**Data brief: mean nearest-neighbour distance and elastic constant C33 of crystals of space group P3m1**

Using UPET 0.3.1, PET-OMat-S calculations were carried out for 10 crystals of space group P3m1. The table holds their calculated mean nearest-neighbour distance and elastic constant C33.

| crystal | mean nearest-neighbour distance (Å) | C33 (GPa) |
|---|---|---|
| Zn4Be4SeS7 | 2.2029 | 171.58 |
| Nb2Cr2SiC3 | 2.1711 | 328.25 |
| ZnPbS2 | 2.4902 | 46.72 |
| Al6SbP5 | 2.4066 | 156.02 |
| CoNiRuSi6 | 2.3382 | 222.11 |
| VSi2SnC2 | 2.0501 | 373.27 |
| ZrTiTaN3 | 2.1911 | 395.11 |
| NiPtRu2 | 2.5846 | 420.08 |
| Zn3Cd2CuO6 | 2.0285 | 171.20 |
| HfNbCrN3 | 2.1307 | 300.19 |

Across the entries, the mean nearest-neighbour distance and the elastic constant C33 varied without a clear pattern between them. With an almost equal mean nearest-neighbour distance, at 2.0501 Å and 2.0285 Å, VSi2SnC2 and Zn3Cd2CuO6 still differed in the elastic constant C33, at 373.27 GPa and 171.20 GPa.